This page collects calculated band gap, mean nearest-neighbour distance and density for 11 crystals that contain sulfur. The calculations used PBEsol as implemented in the unnamed plane-wave code. Unlike the other columns, the mean atomic mass needs no calculation and follows from the formula.

```
crystal,band gap (eV),mean nearest-neighbour distance (Å),density (g/cm³),mean atomic mass (u)
CaSO4 (Pmn2_1),5.9,1.618,3.0,22.69
MgS (R3m),3.3,2.446,2.1,28.18
AgCSN (R3m),2.1,1.535,3.2,41.49
Sr2VInS6 (Pmm2),0.0,2.440,3.7,53.34
La4C4SO3 (Cm),2.4,2.012,5.1,56.98
CsInMoS4 (F-43m),0.8,2.644,2.1,67.42
Sn4S5 (I4/m),0.0,2.687,4.9,70.57
In2SeS2 (Cc),1.4,2.489,4.7,74.55
CdCu2SnTe2S2 (Fmm2),0.0,2.423,5.7,84.69
Cd5TeSe2S2 (I-4m2),0.4,2.603,5.4,91.17
CdHgS2 (P3m1),0.2,2.530,6.3,94.28
```

Among the 3 crystals that contain cadmium, the density averages 5.8 g/cm³. The other crystals average 3.6 g/cm³. The density mostly follows the mean atomic mass. A crystal whose mean atomic mass is higher usually also has a higher density.

CsInMoS4 and AgCSN break the pattern. CsInMoS4 has the higher mean atomic mass, 67.42 u to 41.49 u, but its density is lower, 2.1 g/cm³ to 3.2 g/cm³. CsInMoS4 is less dense than AgCSN even though its atoms are heavier. They take up more room, with a volume per atom of 53.4 Å³ against 21.7 Å³. Since density is mean atomic mass divided by volume per atom, this accounts for the difference.